### Distance to the site's neighbours and change in volume per atom across point defects in crystals that contain tin

For 7 point defects in crystals that contain tin, the table gives the distance to the site's neighbours and change in volume per atom as calculated with revPBE+D3(BJ) in CP2K.

\begin{tabular}{lrrrr}
\hline
crystal & crystal structure & defect & mean distance to neighbours (Å) & change in volume (\%) \\
\hline
SiSn3O8 & R-3 & F-doped, cell of 24 atoms & 2.19 & 6.23 \\
SnO & P4/nmm & F-doped, cell of 32 atoms & 2.41 & -1.03 \\
Sn2SeS3 & P3m1 & 12.5\% Al & 2.52 & -2.03 \\
Sn2TeSeS2 & P3m1 & 12.5\% As & 2.70 & -0.73 \\
CuAu2Sn3 & P-31m & 8.33\% Ga & 2.78 & 0.47 \\
GeSn & P3m1 & 6.25\% Bi & 2.83 & 1.30 \\
Sn2TeS3 & P3m1 & Bi-doped, cell of 24 atoms & 2.96 & 2.08 \\
\hline
\end{tabular}

No consistent trend links the change in volume per atom to the distance to the site's neighbours among the crystals listed. The change in volume per atom ranges from -2.03 % for Sn2SeS3 with 12.5% Al to 6.23 % for F-doped SiSn3O8.